Change in volume per atom and substitution energy for a set of nitrogen-doped crystals

This table contains 7 nitrogen-doped crystals together with their change in volume per atom and substitution energy, each calculated with SevenNet-l3i5+D3(BJ) as implemented in SevenNet.

```
crystal    crystal structure                                                              defect  change in volume (%)  substitution energy (eV)
PbO2                P4_2/mnm                                           N-doped, cell of 24 atoms                  1.21                       4.2
YClO                  P4/nmm                                           N-doped, cell of 24 atoms                  0.85                       5.2
La2O3                   C2/m  N-doped, −1% biaxial strain in the (11-20) plane, cell of 30 atoms                  0.39                       5.1
ZrTiPb2O6               Pmm2                                           N-doped, cell of 40 atoms                  0.29                       4.0
Sb2O5                   Cmcm                                           N-doped, cell of 42 atoms                  0.29                       3.8
Ca3PbO                 Pm-3m                                           N-doped, cell of 35 atoms                 -0.03                       3.5
HgO                     Pnma                                           N-doped, cell of 32 atoms                 -1.47                       3.0
```

With 1.21 %, the change in volume per atom of N-doped PbO2 is the largest in the set. With -1.47 %, that of N-doped HgO is the smallest. The change in volume per atom tends to increase with the substitution energy: crystals whose substitution energy is higher mostly have a larger change in volume per atom. Compared with N-doped PbO2, N-doped YClO has a higher substitution energy (5.2 eV against 4.2 eV) and nevertheless a smaller change in volume per atom (0.85 % against 1.21 %). The defects are treated as neutral. Defect energies are given with respect to exchange of atoms with the pure elements.